This table gives the density of states near the Fermi level, distance to the site's neighbours and substitution energy for 7 rhenium-doped crystals. The values come from calculations with PBEsol, done in the unnamed plane-wave code.

```
crystal  crystal structure                      defect  DOS within 0.4 eV of the Fermi level (states/eV per atom)  mean distance to neighbours (Å)  substitution energy (eV)
Ge                 diamond  Re-doped, cell of 32 atoms                                                        0.2                            2.390                     3.228
Ni                     fcc  Re-doped, cell of 27 atoms                                                        1.5                            2.461                     0.070
Pd                     fcc  Re-doped, cell of 27 atoms                                                        1.5                            2.696                    −0.217
PtSi                  Pnma  Re-doped, cell of 32 atoms                                                        0.2                            2.639                     0.691
FeNi3           Cu3Au type  Re-doped, cell of 32 atoms                                                        0.9                            2.502                     0.734
MnAl12                Im-3  Re-doped, cell of 52 atoms                                                        0.3                            2.696                    −0.370
MoP                WC type  Re-doped, cell of 36 atoms                                                        0.4                            2.433                     0.836
```

As a tendency, the substitution energy is lower in crystals whose distance to the site's neighbours is larger. This does not hold for every pair. The tendency fails for Re-doped PtSi and Re-doped Ni. Of the two, Re-doped PtSi has the larger distance to the site's neighbours, with 2.639 Å against 2.461 Å. But the substitution energy of Re-doped PtSi is higher: 0.691 eV against 0.070 eV.

The defect energies assume exchange of atoms with the pure elements. The defects are neutral.